**Computed gap between filled and empty levels and distance to the site's neighbours of cadmium-doped crystals that contain sulfur**

The values in the table were obtained from PBEsol calculations in GPAW 26.7.0 and cover the gap between filled and empty levels and distance to the site's neighbours of 10 cadmium-doped crystals that contain sulfur.

\begin{tabular}{lrrrr}
\hline
crystal & crystal structure & defect & gap between filled and empty levels (eV) & mean distance to neighbours (Å) \\
\hline
ZnS & P6\_3mc & Cd-doped, cell of 32 atoms & 1.993 & 2.4678 \\
AlS & – & Cd-doped, sheet, cell of 36 atoms & 0.429 & 2.5471 \\
Ga2HgS4 & I-4 & Cd-doped, cell of 35 atoms & 1.687 & 2.5158 \\
Cu2ZnSnS4 & I-4 & Cd-doped, cell of 32 atoms & 0.080 & 2.4934 \\
GaS & – & Cd-doped, sheet, cell of 36 atoms & 0.174 & 2.5158 \\
SnSbPS6 & R3 & Cd-doped, cell of 36 atoms & 0.000 & 2.6865 \\
Ga2TeS2 & I4\_1md & Cd-doped, cell of 30 atoms & 0.000 & 2.5926 \\
LiAlS2 & P3m1 & Cd-doped, cell of 36 atoms & 0.000 & 2.5484 \\
NaGaS2 & I-42d & Cd-doped, cell of 32 atoms & 0.000 & 2.6694 \\
Ga4Se3S & – & Cd-doped, sheet, cell of 32 atoms & 0.123 & 2.5969 \\
\hline
\end{tabular}

A larger gap between filled and empty levels tended to go with a smaller distance to the site's neighbours in this set. Cd-doped AlS did not follow this tendency. Its gap between filled and empty levels was larger than that of Cd-doped Cu2ZnSnS4 (0.429 eV against 0.080 eV), yet its distance to the site's neighbours was larger, at 2.5471 Å against 2.4934 Å.